Formation energy and volume per atom for a set of crystals of three elements

VASP was used to compute the formation energy and volume per atom of 15 crystals of three elements with rev-vdW-DF2. The table collects the results. Unlike the other values, the mean atomic mass is fixed by the formula alone.

| crystal | formation energy (eV/atom) | volume per atom (Å³) | mean atomic mass (u) |
|---|---|---|---|
| MgSiF6 (P4/mmm) | -3.1065 | 13.4 | 20.80 |
| B3SbN2 (R32) | -0.3686 | 14.6 | 30.37 |
| VMoS4 (P-6m2) | -1.0406 | 17.5 | 45.86 |
| MgCu3S4 (P4mm) | -0.3224 | 18.2 | 42.90 |
| WMo3S8 (Pm) | -0.8450 | 18.2 | 60.68 |
| Tl4GeC2 (R3m) | 1.2017 | 23.1 | 130.60 |
| PdPtTe4 (P2_1/c) | -0.2794 | 24.5 | 135.32 |
| GeTeSe (P-3m1) | -0.0241 | 24.9 | 93.07 |
| GaInSe2 (I4cm) | -0.5102 | 25.9 | 85.62 |
| Sb2AsSe2 (C2/m) | -0.1753 | 26.2 | 95.28 |
| Hf3Te2Se4 (P-3m1) | -1.1644 | 26.5 | 122.95 |
| Sn4Se3S (Pm) | -0.5033 | 26.6 | 92.98 |
| Hg4Se3S (Pm) | -0.1176 | 26.7 | 133.92 |
| GeTe3O (Cm) | -0.2327 | 27.1 | 94.29 |
| BiSb3Te6 (Pm) | -0.1434 | 33.7 | 133.99 |

BiSb3Te6 has the largest volume per atom in the table, at 33.7 Å³. MgSiF6 has the smallest, at 13.4 Å³. The volume per atom and the mean atomic mass tend to rise together. Where the volume per atom is larger, the mean atomic mass is usually higher too. GeTe3O and PdPtTe4 go against the trend. The volume per atom is 27.1 Å³ for GeTe3O and 24.5 Å³ for PdPtTe4. But the mean atomic mass is 94.29 u for GeTe3O and 135.32 u for PdPtTe4, so it is lower for GeTe3O.